For 12 crystals of two elements, the mean nearest-neighbour distance and formation energy given below were obtained from PBEsol calculations performed in VASP 6.6.1.

| crystal | structure | mean nearest-neighbour distance (Å) | formation energy (eV/atom) |
|---|---|---|---|
| AlNi | P3m1 | 2.42 | −0.2675 |
| Ag3Au | Pmmn | 2.84 | −0.0353 |
| CoAg | P4/nmm | 2.52 | 0.2259 |
| Ca3Ru2 | P4_132 | 2.85 | 0.3018 |
| NbMo3 | Pm-3n | 2.60 | 0.1262 |
| TiPd7 | Fm-3m | 2.74 | −0.3312 |
| Ta5P6 | P6_3/mcm | 2.48 | −0.6069 |
| NaN3 | I4/mcm | 1.70 | 1.2195 |
| In3Ni | P6_3/mmc | 2.58 | 0.1131 |
| Ge11Pb | P3m1 | 2.50 | 0.0955 |
| AgAu2 | Cmmm | 2.71 | 0.0139 |
| Ga4Pt | Ccce | 2.56 | −0.2981 |

The smallest mean nearest-neighbour distance in the table is that of NaN3 (1.70 Å), and the largest mean nearest-neighbour distance is that of Ca3Ru2 (2.85 Å). Within the present data, the mean nearest-neighbour distance gives no clear indication of the formation energy. For CoAg and Ta5P6, the mean nearest-neighbour distance is almost the same (2.52 Å versus 2.48 Å), whereas the formation energy differs distinctly (0.2259 eV/atom versus −0.6069 eV/atom).